# Calculation of maximum atomic spin moment and gap between filled and empty levels for point defects in crystals that contain oxygen

The table lists the maximum atomic spin moment and gap between filled and empty levels of 15 point defects in crystals that contain oxygen, as calculated with r2SCAN in VASP. All calculations were performed on structures previously relaxed with PBEsol.

| crystal | crystal structure | defect | max. spin moment of an atom (μB) | gap between filled and empty levels (eV) |
|---|---|---|---|---|
| AlIn3O6 | R3 | Cd-doped, cell of 40 atoms | 0.1 | 0.000 |
| Zn2SiO4 | I-42d | In-doped, cell of 28 atoms | 0.1 | 0.000 |
| Ta2O5 | Pmmn | 25% Ce | 0.3 | 0.000 |
| AlGaO3 | R3 | Ga vacancy (6-fold site), cell of 39 atoms | 0.3 | 0.000 |
| MgZnO2 | P3m1 | Mg vacancy (site 3 of 3), cell of 35 atoms | 0.3 | 0.000 |
| Al3GaO6 | R3 | Al vacancy (site 3 of 3), cell of 39 atoms | 0.4 | 0.000 |
| AlGa2InO6 | R3 | In vacancy, cell of 39 atoms | 0.5 | 0.183 |
| ZrTiPb2O6 | Amm2 | 8.33% N | 0.5 | 0.240 |
| SnSiO4 | P2 | 8.33% N | 0.6 | 1.331 |
| TiGe3O8 | C2/m | 12.5% N | 0.6 | 1.578 |
| LuH3O3 | P6_3 | Ti-doped, cell of 28 atoms | 0.9 | 0.354 |
| TaVO5 | P4/nmm | V vacancy, cell of 27 atoms | 1.0 | 0.401 |
| Hf2SiGeO8 | I-4 | V-doped, cell of 24 atoms | 1.1 | 1.240 |
| NiP2O6 | P-31m | H interstitial, cell of 28 atoms | 1.5 | 0.000 |
| GeO2 | rutile | 25% Fe | 1.7 | 0.431 |

Among the crystals, 3 contain germanium. Their mean maximum atomic spin moment is 1.1 μB, against 0.5 μB for the remainder. Crystals with a larger maximum atomic spin moment tend to have a larger gap between filled and empty levels as well. One exception is given by the H interstitial in NiP2O6, whose maximum atomic spin moment (1.5 μB) is larger than that of ZrTiPb2O6 with 8.33% N (0.5 μB) while its gap between filled and empty levels (0.000 eV) is smaller than that of ZrTiPb2O6 with 8.33% N (0.240 eV).